Calculated values of minimum direct gaps for 9 crystals that contain sulfur follow. Method: GLLB-SC. Program: GPAW. The crystal structures were relaxed beforehand with PBE. The mean atomic mass is taken from the formula, not from any calculation.

| crystal | structure | mean atomic mass (u) | minimum direct gap (eV) |
|---|---|---|---|
| PbS | rock salt | 120 | 1.25 |
| Zn5Cd5Se8S2 | Cm | 79 | 1.50 |
| ZnS | zinc blende | 49 | 3.46 |
| Zn4SeS3 | P3m1 | 55 | 2.56 |
| Pb6Se5S | C2/m | 139 | 1.12 |
| BaMgTeS | R3m | 80 | 3.67 |
| ZnCd3Se2S2 | Pm | 78 | 1.53 |
| HfS2 | P2_1/c | 81 | 2.18 |
| Mg3Zn2Be3S8 | C2/m | 30 | 3.21 |

BaMgTeS has the largest minimum direct gap in the table (3.67 eV), Pb6Se5S the smallest minimum direct gap (1.12 eV). The minimum direct gap mostly falls as the mean atomic mass rises, being smaller in crystals whose mean atomic mass is higher. BaMgTeS and Zn4SeS3 run against the tendency. BaMgTeS has the higher mean atomic mass, 80 u against 55 u, yet the larger minimum direct gap, 3.67 eV against 2.56 eV. HfS2 is also an exception: its mean atomic mass is higher than that of Zn5Cd5Se8S2 (81 u against 79 u), yet its minimum direct gap, 2.18 eV, is larger than the 1.50 eV of Zn5Cd5Se8S2. Crystals that contain selenium (4 in the table) average 1.68 eV in minimum direct gap, the remaining ones 2.75 eV. Zn5Cd5Se8S2 and BaMgTeS are close in mean atomic mass, at 79 u and 80 u, yet far apart in minimum direct gap, at 1.50 eV and 3.67 eV.